# Point defects in crystals that contain antimony: change in volume per atom and substitution energy

The change in volume per atom and substitution energy of 9 point defects in crystals that contain antimony were calculated with PBE+D3(BJ) in VASP 6.6.1 and are tabulated below.

| crystal | crystal structure | defect | change in volume (%) | substitution energy (eV) |
|---|---|---|---|---|
| InSb3Te4Se2 | P1 | P-doped, cell of 30 atoms | -1.49 | 1.19 |
| SbBr3 | R-3 | Cd-doped, cell of 32 atoms | -2.29 | 0.19 |
| Sb2SeSI2 | P2_1/m | Ti-doped, cell of 24 atoms | 0.31 | -1.24 |
| BiSb3Te6 | R3m | As-doped, cell of 30 atoms | -1.97 | 0.60 |
| BiSbTe3 | R3m | Ge-doped, cell of 35 atoms | -0.75 | 0.32 |
| Sb2Te2Se | C2/m | I-doped, cell of 30 atoms | 0.81 | -0.06 |
| SbI4 | Imma | Pb-doped, cell of 30 atoms | 1.52 | -0.47 |
| Bi2Sb4Te9 | P-1 | I-doped, cell of 30 atoms | 0.92 | -0.21 |
| In2BiSbTe6 | Cm | Cd-doped, cell of 30 atoms | -1.07 | 0.23 |

Of the crystals listed, P-doped InSb3Te4Se2 has the highest substitution energy (1.19 eV) and Ti-doped Sb2SeSI2 the lowest substitution energy (-1.24 eV). A higher substitution energy tends to go with a smaller change in volume per atom. P-doped InSb3Te4Se2 departs from this: its substitution energy is higher than that of Cd-doped SbBr3 (1.19 eV against 0.19 eV), yet its change in volume per atom is larger (-1.49 % against -2.29 %). I-doped Bi2Sb4Te9 and Ti-doped Sb2SeSI2 also depart from the tendency: I-doped Bi2Sb4Te9 has the higher substitution energy (-0.21 eV against -1.24 eV), yet its change in volume per atom is larger (0.92 % against 0.31 %). The 6 crystals that contain tellurium have a mean substitution energy of 0.34 eV, the others one of -0.51 eV.